We calculated the volume per atom and formation energy of 8 crystals of space group Pmn2_1 with PET-OMat-S in UPET and give the results in the table. The column for mean atomic mass is taken from the formula alone.

```
crystal   mean atomic mass (u)  volume per atom (Å³)  formation energy (eV/atom)
CoNiSiGe                    55                  12.7                     -0.3695
TiAlPdAs                    64                  17.2                     -0.5126
HfTiSi2                     71                  16.1                     -0.7841
PdRuGe2                     88                  15.7                     -0.3530
NiRu5                       94                  13.4                      0.0695
TaNbAsP                     95                  16.9                     -0.7670
CuAuGe2                    101                  18.2                      0.0683
PtRu                       148                  14.7                      0.0368
```

The volume per atom is largest for CuAuGe2 (18.2 Å³) and smallest for CoNiSiGe (12.7 Å³). Sorted by mean atomic mass, the crystals show no clear pattern in their volumes per atom.